## Crystals that contain thallium, with calculated formation energy and elastic constant C33

This table gives the formation energy and elastic constant C33 of 10 crystals that contain thallium. The values come from PBEsol calculations run in Quantum ESPRESSO 7.5. The mean atomic mass follows directly from the formula of each crystal.

```
crystal    structure  mean atomic mass (u)  formation energy (eV/atom)  C33 (GPa)
KTlO2           R-3m                  68.9                     -1.1118      127.0
TlCu2S2       I4/mmm                  79.1                     -0.2849       68.9
GaTlAsP          R3m                  95.0                     -0.0515      121.0
GaTlAg2O4      P-3m1                  69.2                     -0.7996      356.5
KTlI2          P-3m1                 124.3                     -1.1672       23.9
Tl3BiSe3         R3m                 151.3                     -0.3016       26.9
TlAgSe2        I-42d                 117.5                     -0.1447       59.8
TlNi2S2       I4/mmm                  77.2                     -0.3698       65.3
Tl2BrCl       P4/mmm                 131.0                     -0.9282       45.6
KTlCl2         P-3m1                  78.6                     -1.4636       38.7
```

The elastic constant C33 ranges from 23.9 GPa for KTlI2 to 356.5 GPa for GaTlAg2O4. In most cases, the crystal with the higher elastic constant C33 has the lower mean atomic mass. Some pairs break this pattern. GaTlAsP and TlNi2S2 go against this tendency. GaTlAsP has the higher elastic constant C33 of the two (121.0 GPa against 65.3 GPa). Yet its mean atomic mass is higher (95.0 u against 77.2 u).